For 13 crystals of space group Pm-3m, the Poisson's ratio, density and lattice parameter a were calculated with HSE06 in the unnamed plane-wave code. The values are given below.

\begin{tabular}{lrrr}
\hline
crystal & Poisson's ratio & density (g/cm³) & a (Å) \\
\hline
TaV3C4 & 0.201 & 8.44 & 4.219 \\
ZrV3C4 & 0.213 & 6.21 & 4.275 \\
Sc3ZnO & 0.186 & 4.35 & 4.354 \\
Ta3NbB4 & 0.242 & 11.74 & 4.580 \\
Zr3HfCN3 & 0.216 & 8.73 & 4.583 \\
TaNb3B4 & 0.238 & 8.67 & 4.584 \\
Y3CdN & 0.191 & 5.81 & 4.824 \\
Y3MgN & 0.238 & 4.36 & 4.880 \\
La3ScO & 0.269 & 5.88 & 5.129 \\
Ba3GaO & 0.305 & 5.13 & 5.440 \\
Al3InSe4 & 0.300 & 4.95 & 5.557 \\
CdPb3S4 & 0.273 & 7.13 & 5.857 \\
CdPb3Se4 & 0.272 & 7.82 & 6.064 \\
\hline
\end{tabular}

A tendency is seen for the Poisson's ratio to be higher in crystals whose lattice parameter a is larger. An exception is Y3CdN: its lattice parameter a is larger than that of Ta3NbB4 (4.824 Å against 4.580 Å), yet its Poisson's ratio is lower (0.191 against 0.242). Poisson's ratio: maximum for Ba3GaO (0.305), minimum for Sc3ZnO (0.186).